Computed densities of crystals of space group Pmmm that contain sulfur

For 9 crystals of space group Pmmm that contain sulfur, densities were calculated with PBE in VASP. The table sums up what came out. Mean atomic mass is listed for reference only. It comes from the formula, not from the calculations.

| crystal | density (g/cm³) | mean atomic mass (u) |
|---|---|---|
| Hf3S5 | 8.643 | 87.0 |
| Be2Cd2S | 4.152 | 55.0 |
| ZnSeS | 4.285 | 58.8 |
| Ga2SiS | 2.613 | 49.9 |
| GaSbTe2S | 4.783 | 95.7 |
| CdS | 3.217 | 72.2 |
| CaS3 | 2.568 | 34.1 |
| Mg2BeS3 | 1.827 | 25.6 |
| In2SiS | 5.126 | 72.4 |

For density, the range runs from 1.827 g/cm³ for Mg2BeS3 up to 8.643 g/cm³ for Hf3S5. Sorting by density mostly sorts by mean atomic mass as well: crystals with a higher density generally show a higher mean atomic mass. The trend breaks for Hf3S5 and GaSbTe2S. With 8.643 g/cm³ against 4.783 g/cm³, the density of Hf3S5 is higher, while its mean atomic mass of 87.0 u is lower than the 95.7 u of GaSbTe2S. Why is GaSbTe2S less dense than Hf3S5 despite its heavier atoms? Each atom occupies more space, 33.2 Å³ compared with 16.7 Å³, and that outweighs the extra mass. Expect the PBE densities to run slightly low, since volumes from PBE are usually slightly larger than measured.